Using VASP 6.6.1 with r2SCAN+rVV10, the change in volume per atom and distance to the site's neighbours were calculated for each of 9 indium-doped crystals that contain selenium, and the table records the results.

| crystal | crystal structure | defect | change in volume (%) | mean distance to neighbours (Å) |
|---|---|---|---|---|
| TiMoSeS3 | P3m1 | In-doped, cell of 24 atoms | 1.818 | 2.576 |
| WMoTeSe3 | P3m1 | In-doped, cell of 24 atoms | 3.616 | 2.685 |
| Pt4Se7S | Pm | In-doped, cell of 24 atoms | 0.665 | 2.688 |
| TaSnSe4 | P-3m1 | In-doped, cell of 24 atoms | 3.391 | 2.737 |
| NbMoSe3S | P3m1 | In-doped, cell of 36 atoms | 2.304 | 2.753 |
| SnSb2Te2Se2 | R3m | In-doped, cell of 28 atoms | -1.348 | 2.754 |
| ZrSe2 | CdI2 type | In-doped, cell of 27 atoms | -0.479 | 2.761 |
| Ge4Se3S | Pm | In-doped, cell of 32 atoms | -0.256 | 2.785 |
| Ge2Sn2Te3Se | Pm | In-doped, cell of 32 atoms | -0.874 | 3.285 |

At one end of the range stood In-doped WMoTeSe3, with a change in volume per atom of 3.616 %, the largest change in volume per atom in the table. At the other end stood In-doped SnSb2Te2Se2, with -1.348 %. When the crystals were compared by distance to the site's neighbours and by change in volume per atom, a larger distance to the site's neighbours was mostly matched by a smaller change in volume per atom. For In-doped TaSnSe4 compared with In-doped TiMoSeS3, the tendency was reversed. The distance to the site's neighbours was 2.737 Å against 2.576 Å, while the change in volume per atom was 3.391 % against 1.818 %, so In-doped TaSnSe4 had the larger distance to the site's neighbours and still the larger change in volume per atom. Averaged over the 3 crystals that contain molybdenum, the change in volume per atom was 2.579 %. The remaining crystals averaged 0.183 %.